**Crystals that contain tellurium: density and mean nearest-neighbour distance**

Calculations with LDA in SIESTA gave the density and mean nearest-neighbour distance of 18 crystals that contain tellurium, which are listed in the table.

```
crystal       structure  density (g/cm³)  mean nearest-neighbour distance (Å)
Ca3SnTe4          Pm-3m              5.1                               3.1313
SnBiSbTe4         I-4m2              6.8                               3.0743
LiInBi8Te14        P2/m              7.9                               3.0296
SnPb2TeSe2       I4/mmm              7.8                               3.0253
HgSnTeSe            R3m              8.4                               2.9195
SnPb4Te2S3         I4mm              7.7                               2.9114
InPbTe             R-3m              6.9                               2.8677
CdSnTeS             R3m              6.5                               2.8357
GeSn2Te3SeS2       P3m1              6.2                               2.8011
HgCdTe2           I-42d              7.0                               2.7891
Zn2CdHg3Te6          Cm              7.1                               2.6980
HfTeSe             C2/m              8.4                               2.6950
Cd3Te2Se             Cm              5.9                               2.6928
In4GeSb2Te        I-42m              5.7                               2.6853
WMoTe2Se2         P-6m2              8.8                               2.6301
MoTeSe            P-3m1              7.7                               2.5974
Al2TeSe2            R3m              5.0                               2.5880
Ti2TeSeS2          P3m1              4.9                               2.4912
```

The table showed no evident trend linking the density to the mean nearest-neighbour distance. The mean nearest-neighbour distance was largest for Ca3SnTe4 and smallest for Ti2TeSeS2, with values of 3.1313 Å and 2.4912 Å.